Below are 17 crystals of four elements. Their longitudinal speed of sound, bulk modulus and density come from SevenNet-l3i5 calculations run in SevenNet.

```
crystal      structure  longitudinal speed of sound (km/s)  bulk modulus (GPa)  density (g/cm³)
TiTaNbN3          I4mm                               6.565               308.0             9.59
VWCN              Pmm2                               7.352               367.0            11.16
CsRbTiCl6        F-43m                               2.313                 9.6             2.81
HfTiMn2O6           R3                               6.021               151.4             6.06
Ca6SiSnO2        Fm-3m                               5.857                61.7             3.18
LaAl2BiO6       P4/mmm                               6.853               205.3             7.51
LaLu2YO6            Pm                               4.873               133.6             7.96
La2HfPbO6          R-3                               4.436                94.1             7.56
BaCaHf2O6           Pm                               5.173               143.3             7.23
In3AsPN           P3m1                               4.231                61.9             5.44
NaYZr2O6          Pmm2                               4.961                83.7             4.20
HfNbCrN3          P3m1                               5.248               196.6             9.65
LuScTi2O7         C2/m                               6.397               131.2             4.65
YScInN3           Imm2                               6.792               164.3             6.10
GaInCdSe4          I-4                               3.148                29.8             5.09
TaNb2Co7Mo3        R3m                               5.704               237.5            10.33
Cd2Si2SbAs3         C2                               3.879                51.2             4.95
```

Crystals with a higher density mostly have a higher bulk modulus as well, though not in every case. Compare La2HfPbO6 and HfTiMn2O6: the density is 7.56 g/cm³ for La2HfPbO6 and 6.06 g/cm³ for HfTiMn2O6, while the bulk modulus is 94.1 GPa and 151.4 GPa. So here the higher density goes with the lower bulk modulus. The bulk modulus is highest for VWCN (367.0 GPa) and lowest for CsRbTiCl6 (9.6 GPa). Taking only the 3 crystals that contain niobium, the mean bulk modulus comes to 247.4 GPa, against 120.6 GPa for the remaining ones.